## Results for crystals of two elements: mean nearest-neighbour distance and band gap

Calculations with rVV10 in the unnamed code yield the mean nearest-neighbour distance and band gap of 9 crystals of two elements, which the table collects.

```
crystal  structure  mean nearest-neighbour distance (Å)  band gap (eV)
CBr4          C2/c                                 1.97            2.3
TlF      rock salt                                 2.80            1.9
SiO2      fluorite                                 1.99            1.5
HgSe        P3_221                                 2.59            0.6
PbSe        I4/mmm                                 3.12            0.4
PdTe2         Pbca                                 2.80            0.0
Si7C9         Pmm2                                 1.70            0.0
IrTe2    CdI2 type                                 2.71            0.0
NbTe2          R3m                                 2.84            0.0
```

The table shows no clear relation between mean nearest-neighbour distance and band gap. TlF and NbTe2 have nearly the same mean nearest-neighbour distance, 2.80 Å and 2.84 Å, but clearly different band gap: 1.9 eV against 0.0 eV. Taking the 3 crystals that contain tellurium as a group, their mean band gap is 0.0 eV, against 1.1 eV for all others.